# Table of net spin moment per atom outside the frozen 4f shells, band gap on the k-point mesh and volume per atom for crystals of four elements

For 9 crystals of four elements, I ran PBE+U calculations in VASP 6.6.1 and collected the net spin moment per atom outside the frozen 4f shells, band gap on the k-point mesh and volume per atom in the table below. Zero stands for any gap under 0.1 eV. The mean atomic mass is given by the composition, so it does not come out of the calculations.

| crystal | structure | mean atomic mass (u) | net moment per atom, without frozen 4f (μB) | gap on the k-point mesh (eV) | volume per atom (Å³) |
|---|---|---|---|---|---|
| Gd2DyCo7C2 | P6_3/mmc | 76.1 | 1.07 | 0.0 | 12.98 |
| SmEu2Ru6Sn5 | Immm | 118.2 | 0.94 | 0.0 | 21.25 |
| TbCr3PbO7 | Cmm2 | 52.8 | 0.75 | 0.7 | 14.28 |
| Ba2PrMn3O9 | P-3c1 | 48.3 | 0.67 | 0.0 | 12.41 |
| Sr2NdMn3O9 | C2/c | 41.9 | 0.67 | 0.0 | 11.74 |
| BaTbFe3O7 | Cmm2 | 48.0 | 0.42 | 2.8 | 15.32 |
| BaPr2MnO5 | P4/mbm | 61.6 | 0.33 | 1.5 | 15.28 |
| Tb2VFeO6 | P2_1/c | 52.1 | 0.30 | 1.4 | 11.69 |
| BaDyFe4O7 | P2_1 | 48.9 | 0.08 | 1.9 | 14.40 |

Averaged over the 3 entries that contain iron, the band gap on the k-point mesh is 2.0 eV. The remaining crystals average 0.4 eV. The net spin moment per atom outside the frozen 4f shells and the band gap on the k-point mesh tend to move in opposite directions in this table. Compare BaTbFe3O7 with Tb2VFeO6: at 0.42 μB against 0.30 μB, the net spin moment per atom outside the frozen 4f shells of BaTbFe3O7 is larger, while its band gap on the k-point mesh of 2.8 eV is larger than the 1.4 eV of Tb2VFeO6.